**Table of surface energy and band gap for films that contain gallium**

In the table, 10 films that contain gallium are given with their surface energy and band gap, which were obtained from PBEsol calculations in VASP.

\begin{tabular}{lrrrr}
\hline
crystal & crystal structure & film & surface energy (J/m²) & band gap (eV) \\
\hline
Nb2GaRh(110) & Pmmm & 6.9 Å & 2.0 & 0.0 \\
NbGa3(100) & I4/mmm & 3.8 Å & 1.8 & 0.0 \\
Al3Ga2(010) & Immm & 4.1 Å & 0.9 & 0.0 \\
SrAl2Ga2(010) & C2/m & 6.6 Å & 0.9 & 0.0 \\
Ga5InP6(010) & Cm & 5.8 Å & 0.9 & 0.3 \\
Al2GaInP4(11-20) & R3m & 7.9 Å & 0.8 & 1.3 \\
BaScGa8(010) & C2/m & 6.9 Å & 0.7 & 0.0 \\
Al2Ga3Sb4As(100) & Imm2 & 8.6 Å & 0.6 & 0.5 \\
Ga2InAs3(110) & Cmc2\_1 & 12.0 Å & 0.5 & 0.9 \\
GaAgTe2(110) & I-42d & 11.1 Å & 0.3 & 1.2 \\
\hline
\end{tabular}

Surface energy and band gap tend to run in opposite directions: where the surface energy is higher, the band gap is mostly smaller. This does not hold for every pair. Ga5InP6(010) has a higher surface energy than BaScGa8(010) (0.9 J/m² against 0.7 J/m²), but a larger band gap (0.3 eV against 0.0 eV). Of all crystals in the table, GaAgTe2(110) has the lowest surface energy (0.3 J/m²) and Nb2GaRh(110) the highest (2.0 J/m²).